This table contains 8 arsenic-doped crystals. Their density of states near the Fermi level, substitution energy and distance to the site's neighbours were computed with PBEsol in VASP.

```
crystal	crystal structure	defect	DOS within 0.4 eV of the Fermi level (states/eV per atom)	substitution energy (eV)	mean distance to neighbours (Å)
Ti4AlSi3	I4/mmm	As-doped, cell of 32 atoms	0.629	0.361	2.762
LaCuSi	P6_3/mmc	As-doped, cell of 24 atoms	0.594	-1.174	2.493
HfBe2	P6/mmm	As-doped, cell of 36 atoms	0.511	-2.385	2.245
SnSb	rock salt	As-doped, cell of 32 atoms	0.471	0.344	2.953
AuSb2	Pa-3	As-doped, cell of 24 atoms	0.403	0.215	2.677
GeSb2Te4	R-3m	As-doped, cell of 28 atoms	0.391	0.016	2.955
PtSi	Pnma	As-doped, cell of 32 atoms	0.265	1.271	2.679
AlInSbP	R3m	As-doped, cell of 28 atoms	0.099	-0.065	2.599
```

With 1.271 eV, the substitution energy of As-doped PtSi is the highest in the table. That of As-doped HfBe2, −2.385 eV, is the lowest. A general tendency is observed for the substitution energy and the distance to the site's neighbours to rise together. One departure is seen for As-doped PtSi, whose substitution energy of 1.271 eV is higher than the 0.016 eV of As-doped GeSb2Te4, while its distance to the site's neighbours of 2.679 Å is smaller than the 2.955 Å of As-doped GeSb2Te4.

Defect energies are stated for neutral defects, with atoms exchanged with the pure elements.